**Crystals that contain chlorine: computed band gap and formation energy**

For 13 crystals that contain chlorine, the band gap and formation energy were calculated with r2SCAN+D3(BJ) using GPAW. The values are given below. No calculation is needed for the mean atomic mass, which is fixed by the formula of each crystal.

```
crystal             band gap (eV)  formation energy (eV/atom)  mean atomic mass (u)
SiGeSb2Cl2 (Pmm2)           0.000                      0.0100                  69.2
AuCl (I4/mmm)               0.000                      0.0017                 116.2
S3Cl2 (P2_1/c)              1.960                     −0.1923                  33.4
PCl5 (P4/nmm)               1.555                     −0.7196                  34.7
ZnTeCl (Pmma)               0.000                     −0.7565                  76.1
Bi2SeSCl2 (Pmc2_1)          2.134                     −0.8226                 100.0
RbKSeBr3Cl3 (R3m)           2.216                     −1.2979                  61.1
Rb2SnI4BrCl (I4mm)          0.671                     −1.4108                 101.4
Mg3Bi2S2Cl8 (C2/m)          2.247                     −1.4236                  55.9
CsPbICl2 (P4/mmm)           1.763                     −1.6495                 107.6
TiBr2Cl2 (C2)               2.009                     −1.7159                  55.7
TiCl4 (C2/c)                2.610                     −1.8698                  37.9
Ca2BrCl3 (P3m1)             5.505                     −2.7069                  44.4
```

A higher formation energy mostly goes together with a smaller band gap in this table. Exceptions exist, such as S3Cl2 compared with Rb2SnI4BrCl. The formation energy of S3Cl2 (−0.1923 eV/atom) is higher than that of Rb2SnI4BrCl (−1.4108 eV/atom), but its band gap (1.960 eV) is larger than 0.671 eV. The same is seen when Bi2SeSCl2 is compared with CsPbICl2. Although the formation energy of Bi2SeSCl2 is higher (−0.8226 eV/atom vs. −1.6495 eV/atom), the band gap of Bi2SeSCl2 is larger, at 2.134 eV compared with 1.763 eV for CsPbICl2. Of the crystals listed, 4 contain bromine. Their mean formation energy is −1.7829 eV/atom, against −0.8247 eV/atom for the remainder. The lowest formation energy is obtained for Ca2BrCl3 (−2.7069 eV/atom) and the highest formation energy for SiGeSb2Cl2 (0.0100 eV/atom).